### Point defects in crystals that contain magnesium: calculated maximum gap near the Fermi level, distance to the site's neighbours and change in volume per atom

This table holds the maximum gap near the Fermi level, distance to the site's neighbours and change in volume per atom that I calculated for 12 point defects in crystals that contain magnesium. The calculations were done with PBE in VASP.

| crystal | crystal structure | defect | max. gap near the Fermi level (eV) | mean distance to neighbours (Å) | change in volume (%) |
|---|---|---|---|---|---|
| MgC2 | I4/mmm | P-doped, cell of 24 atoms | 0.993 | 1.6062 | -1.1 |
| K2MgZnF6 | Fm-3m | Na-doped, cell of 30 atoms | 5.353 | 2.8548 | -1.0 |
| Mg2ZnCdO4 | P4/mmm | Na-doped, cell of 32 atoms | 0.461 | 2.3829 | 0.1 |
| MgCd3S4 | P-43m | P-doped, cell of 32 atoms | 1.323 | 2.5215 | 0.3 |
| MgTe | wurtzite | Cd-doped, cell of 36 atoms | 2.229 | 2.8659 | 0.3 |
| MgF2 | Imma | Zn-doped, cell of 24 atoms | 5.808 | 2.0086 | 1.0 |
| MgI2O6 | P2_1 | 4.17% F | 1.360 | 1.9795 | 1.4 |
| Ba4MgZnAs4 | I222 | 12.5% Cs | 0.867 | 3.6022 | 1.6 |
| MgCd2Se2S | Imm2 | Br-doped, −1.2% biaxial strain in the (001) plane, cell of 30 atoms | 0.983 | 2.8766 | 2.6 |
| Mg3Zn5O8 | Imm2 | La-doped, cell of 32 atoms | 1.538 | 2.2747 | 4.8 |
| Sr2MgB2O6 | C2/m | 25% Ge | 2.212 | 1.7712 | 6.0 |
| Mg7ZnO8 | P2/m | 6.25% Cl | 2.957 | 2.3927 | 7.0 |

The largest value of distance to the site's neighbours in this set, 3.6022 Å, is that of Ba4MgZnAs4 with 12.5% Cs. The smallest, 1.6062 Å, is that of P-doped MgC2. The distance to the site's neighbours and the maximum gap near the Fermi level do not appear to be related in any clear way here. A pair with similar distance to the site's neighbours but distinct maximum gap near the Fermi level is Zn-doped MgF2 (2.0086 Å, 5.808 eV) and MgI2O6 with 4.17% F (1.9795 Å, 1.360 eV).